Using VASP 6.6.1, the change in volume per atom, substitution energy and gap between filled and empty levels were calculated at the r2SCAN level for 10 gallium-doped crystals that contain arsenic, and the values are summarised in the following table.

| crystal | crystal structure | defect | change in volume (%) | substitution energy (eV) | gap between filled and empty levels (eV) |
|---|---|---|---|---|---|
| MgGeAs2 | I-42d | Ga-doped, cell of 32 atoms | 0.094 | 0.17 | 0.000 |
| CdSnAs2 | I-42d | Ga-doped, cell of 32 atoms | -1.663 | 0.08 | 0.000 |
| MgSnAsP | I2_12_12_1 | Ga-doped, cell of 32 atoms | -1.369 | 0.41 | 0.000 |
| ZnBeSi2As4 | I-4 | Ga-doped, cell of 32 atoms | 0.017 | 1.00 | 0.000 |
| SrCd2AsP | P4mm | Ga-doped, cell of 30 atoms | -0.627 | 0.66 | 0.000 |
| Al3BiSbAs | P3m1 | Ga-doped, cell of 24 atoms | -0.165 | 0.13 | 0.291 |
| In4AsP3 | R3m | Ga-doped, cell of 32 atoms | -1.410 | -0.03 | 0.655 |
| AlInAsP | P3m1 | Ga-doped, cell of 36 atoms | -0.097 | 0.42 | 1.160 |
| AlCdAsSe | R3m | Ga-doped, cell of 28 atoms | 0.073 | 0.49 | 1.482 |
| Al3As2P | I-4m2 | Ga-doped, cell of 30 atoms | -0.030 | 0.37 | 1.782 |

Separating the table into the 4 crystals that contain aluminium and the others gives mean gaps between filled and empty levels of 1.179 eV and 0.109 eV respectively. No clear relationship between the change in volume per atom and the gap between filled and empty levels is apparent in this table. The energies given are for neutral defects, with the pure elements serving as the source and sink of atoms.